In this table you will find 8 crystals of space group Pmm2 that contain carbon. I computed their lattice parameters a with MACE-MPA-0, running MACE 0.3.16. The mean atomic mass is taken from the formula, so it is not a calculated result like the rest of the table.

| crystal | mean atomic mass (u) | a (Å) |
|---|---|---|
| TaSiC2 | 58 | 2.573 |
| SnC7 | 25 | 2.641 |
| NbCrSiC | 46 | 2.647 |
| VWC2 | 65 | 2.770 |
| W2SiC | 102 | 2.826 |
| Ta2SiC | 100 | 2.848 |
| TaNbSiC | 78 | 2.862 |
| SiGeSnPb2C3 | 84 | 3.696 |

The lattice parameter a ranges from 2.573 Å for TaSiC2 up to 3.696 Å for SiGeSnPb2C3. As a rough rule, the larger the lattice parameter a, the higher the mean atomic mass, with some exceptions. Compare TaNbSiC and W2SiC. The lattice parameter a is 2.862 Å for TaNbSiC and 2.826 Å for W2SiC, the mean atomic mass 78 u and 102 u. Here the crystal with the larger lattice parameter a has the lower mean atomic mass, contrary to the trend.